### Calculated mean nearest-neighbour distance and minimum direct gap of crystals of two elements

The table lists the mean nearest-neighbour distance and minimum direct gap of 11 crystals of two elements, calculated with SCAN+rVV10 in VASP. The column of mean atomic mass comes from the chemical formula alone.

```
crystal    structure  mean nearest-neighbour distance (Å)  mean atomic mass (u)  minimum direct gap (eV)
ZnTe     zinc blende                                 2.62                  96.5                    1.655
BaO         P6_3/mmc                                 2.61                  76.7                    2.360
GaS             Pnnm                                 2.32                  50.9                    2.483
Ga2S3         I4_1md                                 2.24                  47.1                    3.039
Al2S3         I4_1md                                 2.22                  30.0                    3.603
SnF3           Fm-3m                                 2.03                  43.9                    3.812
Te2C            Pa-3                                 1.91                  89.1                    1.380
SeO2            Aea2                                 1.64                  37.0                    2.206
SiO2          P3_221                                 1.61                  20.0                    6.827
BN          P6_3/mmc                                 1.44                  12.4                    5.120
BN             P-6m2                                 1.44                  12.4                    5.025
```

Where the mean atomic mass is higher, the mean nearest-neighbour distance is usually larger too. Te2C runs against this: its mean atomic mass is higher than that of Ga2S3 (89.1 u against 47.1 u), yet its mean nearest-neighbour distance is smaller (1.91 Å against 2.24 Å).